We ran r2SCAN+rVV10 calculations in the unnamed plane-wave code for 11 crystals that contain chromium, and the table shows the resulting maximum atomic spin moments. The structures used here were relaxed beforehand with PBE. No calculation was needed for the mean atomic mass, because it is set by the formula of each crystal.

\begin{tabular}{lrrr}
\hline
crystal & structure & mean atomic mass (u) & max. spin moment of an atom (μB) \\
\hline
NbCr3O8 & Pm & 31.41 & 2.134 \\
Cr3MoO8 & Pm & 31.66 & 2.171 \\
Cr3TeO8 & Pm & 34.30 & 2.047 \\
Zn2CrAl3S8 & R-3m & 37.16 & 2.733 \\
ZnCrAlS4 & Imma & 38.94 & 2.746 \\
Cr3WO8 & Pm & 38.98 & 2.233 \\
ZrCr2N3 & Immm & 39.54 & 2.348 \\
Zn2Cr3AlS8 & R-3m & 40.73 & 2.757 \\
ZnCr2S4 & spinel & 42.52 & 2.767 \\
Mn3Zn2Cr3C2 & P-4m2 & 47.56 & 2.708 \\
MnCrAlSb & P2\_1 & 63.92 & 2.936 \\
\hline
\end{tabular}

- The maximum atomic spin moment spans from 2.047 μB for Cr3TeO8 up to 2.936 μB for MnCrAlSb.
- Crystals with a larger maximum atomic spin moment tend to have a higher mean atomic mass as well, though not in every case.
- The trend does not hold for Zn2CrAl3S8 and Cr3WO8. Zn2CrAl3S8 has a larger maximum atomic spin moment than Cr3WO8 (2.733 μB and 2.233 μB). Its mean atomic mass of 37.16 u is still lower than the 38.98 u of Cr3WO8.
- The 4 crystals that contain oxygen have a mean maximum atomic spin moment of 2.146 μB. The others average 2.714 μB.